Using VASP 6.6.1 with rev-vdW-DF2, the formation energy and volume per atom were calculated for 14 crystals that contain boron, and the results are collected in the table below.

| crystal | structure | formation energy (eV/atom) | volume per atom (Å³) |
|---|---|---|---|
| AlB5P2N4 | Amm2 | −0.16 | 11.875 |
| CoBN2 | P-6m2 | 0.09 | 10.776 |
| AuBBrN | P3m1 | 0.66 | 16.320 |
| GaBAs2 | P-6m2 | 0.67 | 23.405 |
| Ga2B2PN3 | P-6m2 | 1.11 | 14.558 |
| ScAlBN3 | Cmcm | −1.08 | 9.893 |
| GaB3Sb2N2 | P3m1 | 0.29 | 12.687 |
| AlBPN | Cm | −0.44 | 12.825 |
| AlGaB2Sb4 | Pmm2 | 0.64 | 23.806 |
| InB4Sb5 | R3m | 0.40 | 21.408 |
| YAl3B2N6 | Cm | −1.01 | 10.681 |
| AlB2N3 | R-3c | −1.14 | 10.318 |
| Ga2BN3 | Amm2 | −0.54 | 11.901 |
| InB2As3 | Fmm2 | 0.47 | 21.205 |

AlGaB2Sb4 has the largest volume per atom in the table (23.806 Å³), while the smallest volume per atom belongs to ScAlBN3 (9.893 Å³). There is a general tendency for the formation energy and the volume per atom to rise together, so a higher formation energy usually comes with a larger volume per atom. An exception is Ga2B2PN3: its formation energy is higher than that of AlGaB2Sb4 (1.11 eV/atom against 0.64 eV/atom), yet its volume per atom is smaller (14.558 Å³ against 23.806 Å³). The same kind of deviation appears for CoBN2 and AlBPN. The formation energy of CoBN2 is higher (0.09 eV/atom against −0.44 eV/atom), while its volume per atom, 10.776 Å³, is smaller than the value of 12.825 Å³ for AlBPN. AuBBrN and GaBAs2 are almost equal in formation energy, at 0.66 eV/atom and 0.67 eV/atom, yet they differ clearly in volume per atom, which is 16.320 Å³ for AuBBrN and 23.405 Å³ for GaBAs2.